Here are 18 crystals that contain nitrogen with their volume per atom, minimum direct gap and density. The values come from LAK calculations run in VASP 6.6.1.

<table>
<tr><th>crystal</th><th>structure</th><th>volume per atom (Å³)</th><th>minimum direct gap (eV)</th><th>density (g/cm³)</th></tr>
<tr><td>NbN</td><td>I4_1md</td><td>11.427</td><td>0.88</td><td>7.768</td></tr>
<tr><td>TaNb3N4</td><td>Pmm2</td><td>11.147</td><td>0.93</td><td>9.603</td></tr>
<tr><td>AlGaIn2N4</td><td>P3m1</td><td>13.621</td><td>1.07</td><td>5.827</td></tr>
<tr><td>ScAlN2</td><td>Cm</td><td>10.143</td><td>1.33</td><td>4.091</td></tr>
<tr><td>LuN</td><td>rock salt</td><td>13.501</td><td>1.49</td><td>11.622</td></tr>
<tr><td>Y2Sc2InN5</td><td>R-3m</td><td>13.268</td><td>1.85</td><td>5.664</td></tr>
<tr><td>ScInBN3</td><td>P3m1</td><td>10.081</td><td>2.14</td><td>5.837</td></tr>
<tr><td>YSc2In2N5</td><td>R3m</td><td>12.856</td><td>2.29</td><td>6.180</td></tr>
<tr><td>MgSiN2</td><td>R3m</td><td>10.873</td><td>2.42</td><td>3.070</td></tr>
<tr><td>AlGa5N6</td><td>P3m1</td><td>11.587</td><td>2.61</td><td>5.489</td></tr>
<tr><td>GaAlN2</td><td>R-3m</td><td>8.915</td><td>3.81</td><td>5.808</td></tr>
<tr><td>NaNO3</td><td>R-3c</td><td>11.640</td><td>3.95</td><td>2.425</td></tr>
<tr><td>GaAl3N4</td><td>P-4m2</td><td>10.797</td><td>4.30</td><td>3.973</td></tr>
<tr><td>ScAl3N4</td><td>P-43m</td><td>11.541</td><td>4.45</td><td>3.272</td></tr>
<tr><td>Si3N4</td><td>Fd-3m</td><td>8.282</td><td>4.45</td><td>4.018</td></tr>
<tr><td>Si2GeN4</td><td>P2_1/m</td><td>11.185</td><td>4.57</td><td>3.920</td></tr>
<tr><td>NaCNO</td><td>R3m</td><td>13.310</td><td>4.95</td><td>2.027</td></tr>
<tr><td>Mg2PN3</td><td>Cmc2_1</td><td>10.800</td><td>5.43</td><td>3.116</td></tr>
</table>

AlGaIn2N4 has the largest volume per atom in the table at 13.621 Å³, and Si3N4 the smallest at 8.282 Å³. I don't see any clear relation between volume per atom and minimum direct gap in this table.

Splitting the table: 3 crystals contain silicon, and their mean volume per atom is 10.113 Å³, against 11.642 Å³ for the remaining ones. The volume per atom hardly differs between MgSiN2 (10.873 Å³) and GaAl3N4 (10.797 Å³), yet the minimum direct gap does: 2.42 eV against 4.30 eV.